**Mean nearest-neighbour distances computed for a set of crystals that contain fluorine**

The values of mean nearest-neighbour distances shown here for 10 crystals that contain fluorine were obtained from calculations with TPSS, run in VASP 6.6.1. The mean atomic mass is not a result of the calculations, but follows directly from the chemical formula.

| crystal | mean nearest-neighbour distance (Å) | mean atomic mass (u) |
|---|---|---|
| MgF2 (rutile) | 1.997 | 20.77 |
| CuPF4 (R-3m) | 1.889 | 28.42 |
| CuAsF4 (R-3m) | 2.111 | 35.74 |
| KCdF3 (cubic perovskite) | 2.409 | 41.70 |
| HfTiN2F2 (P-4m2) | 2.111 | 48.73 |
| BaSrF4 (P4/mmm) | 2.590 | 50.16 |
| CsSrF3 (R-3c) | 2.553 | 55.50 |
| HfMoN2F2 (P-4m2) | 2.177 | 56.74 |
| HfSnN2F2 (P-4m2) | 2.133 | 60.53 |
| CsPbF3 (R3c) | 2.544 | 79.42 |

In most pairs of crystals, the one with the higher mean atomic mass also has the larger mean nearest-neighbour distance. A departure from this pattern is seen for HfSnN2F2 and BaSrF4. Their mean atomic masses are 60.53 u and 50.16 u, so HfSnN2F2 has the higher mean atomic mass, but the mean nearest-neighbour distances are 2.133 Å and 2.590 Å, so the mean nearest-neighbour distance of HfSnN2F2 is smaller.